**Calculated values of elastic constant C33, elastic constant C13, elastic constant C12 and density for crystals of space group P-6m2**

The following table reports calculated elastic constant C33, elastic constant C13, elastic constant C12 and density for 14 crystals of space group P-6m2, obtained with MACE-MPA-0 in MACE.

| crystal | C33 (GPa) | C13 (GPa) | C12 (GPa) | density (g/cm³) |
|---|---|---|---|---|
| NbCrC2 | 533.45 | 233.6 | 218.3 | 7.030 |
| HfTa6SiC4 | 381.14 | 191.8 | 198.9 | 13.747 |
| Zr6AlSiC4 | 315.56 | 100.6 | 101.3 | 5.782 |
| GaInPt4 | 279.70 | 124.7 | 216.3 | 16.405 |
| In2AgAuO4 | 264.07 | 76.8 | 59.8 | 7.979 |
| HfTaAlC | 235.11 | 98.8 | 109.5 | 10.714 |
| Pd4GeSn | 174.64 | 87.6 | 175.3 | 10.399 |
| CoAg3 | 159.29 | 57.8 | 96.1 | 9.686 |
| Y2Te2O | 124.11 | 21.9 | 59.6 | 5.363 |
| Sc2CdSnO6 | 92.20 | 79.5 | 186.8 | 5.074 |
| CaCdAsI | 87.40 | 12.4 | 39.1 | 4.260 |
| Mg4As2Se | 73.26 | 21.0 | 48.3 | 2.784 |
| Ba2Zr2Te3Se3 | 57.51 | 17.0 | 28.9 | 5.532 |
| In3ICl2 | 30.86 | 15.8 | 21.2 | 4.006 |

For the majority of entries, a crystal whose density is higher than that of another also has a higher elastic constant C13. For HfTaAlC and NbCrC2 the trend is reversed: HfTaAlC has the higher density of the two (10.714 g/cm³ against 7.030 g/cm³), while its elastic constant C13 is lower (98.8 GPa against 233.6 GPa). Of all entries, the density is highest for GaInPt4, at 16.405 g/cm³, and lowest for Mg4As2Se, at 2.784 g/cm³.